# Formation energy, density of states near the Fermi level, band gap and density of crystals of space group I-4m2

Below, the formation energy, density of states near the Fermi level, band gap and density of 8 crystals of space group I-4m2 are shown. These values were obtained from r2SCAN+rVV10 calculations in VASP.

```
crystal    formation energy (eV/atom)  DOS within 0.2 eV of the Fermi level (states/eV per atom)  band gap (eV)  density (g/cm³)
TaCoNiSi2                     -0.4706                                                        0.6           0.00              9.4
AlCuAu2                       -0.2518                                                        0.2           0.00             13.4
Ge2Pb3C                        0.7792                                                        0.3           0.00              7.9
BaMgIn3                       -0.5032                                                        0.3           0.00              5.8
BaMgAl3                       -0.2319                                                        0.3           0.00              3.2
BaMgSi3                       -0.1921                                                        0.3           0.00              3.7
BaMgGa3                       -0.4634                                                        0.3           0.00              5.3
TlAgSe2                       -0.0260                                                        0.6           0.00              7.9
```

Of all entries, the density of AlCuAu2 is highest (13.4 g/cm³). That of BaMgAl3 is lowest (3.2 g/cm³). Between formation energy and density, no clear connection appears in this table.